# Computed values of minimum direct gap and electron affinity for films with (010) faces

I used VASP 6.6.1 with PBE to calculate the minimum direct gap and electron affinity of 7 films with (010) faces. The table collects the results.

```
crystal            crystal structure                   film  minimum direct gap (eV)  electron affinity (eV)
NbAlO4(010)                     Cmmm                 13.2 Å                     1.67                    5.37
TiSnPb2O6(010)                  Amm2                 12.0 Å                     2.19                    3.25
ZrHfO4(010)                     Pmmn                  3.6 Å                     3.75                    2.53
ZrTiN2O(010)                      Cc                  8.1 Å                     1.76                    3.95
Ag2Te(010)                    P2_1/c                  6.8 Å                     0.80                    4.03
Ca2PbO4(010)                    Pbam                  9.9 Å                     1.77                    3.63
Al2Ga4Sb4AsP(010)                  –  9 Å, P at the surface                     0.66                    4.03
```

The electron affinity ranges from 2.53 eV for ZrHfO4(010) to 5.37 eV for NbAlO4(010). As a rule, the minimum direct gap falls as the electron affinity rises in this table, though not in every case. The tendency does not hold for NbAlO4(010) and Al2Ga4Sb4AsP(010). The electron affinity of NbAlO4(010) is larger (5.37 eV against 4.03 eV), but its minimum direct gap (1.67 eV) is larger than that of Al2Ga4Sb4AsP(010) (0.66 eV).